We calculated the Debye temperature, density and volume per atom of 6 crystals that contain aluminium with PBEsol+D3(BJ). The calculations were run in VASP 6.6.1, and the results are collected in the table below.

| crystal | structure | elastic Debye temperature (K) | density (g/cm³) | volume per atom (Å³) |
|---|---|---|---|---|
| AlSb | zinc blende | 280 | 4.337 | 28.47 |
| Al4SbAs3 | P-43m | 349 | 3.969 | 23.77 |
| Al4As3P | Amm2 | 409 | 3.477 | 21.71 |
| Al4As3P | P-43m | 409 | 3.478 | 21.70 |
| Al4AsP3 | P-43m | 482 | 2.786 | 20.54 |
| LaAl2SbO6 | P4/mmm | 690 | 6.620 | 10.30 |

Broadly, the volume per atom moves against the Debye temperature: a higher Debye temperature mostly goes with a smaller volume per atom. Among these crystals the Debye temperature is highest for LaAl2SbO6 and lowest for AlSb, with values of 690 K and 280 K.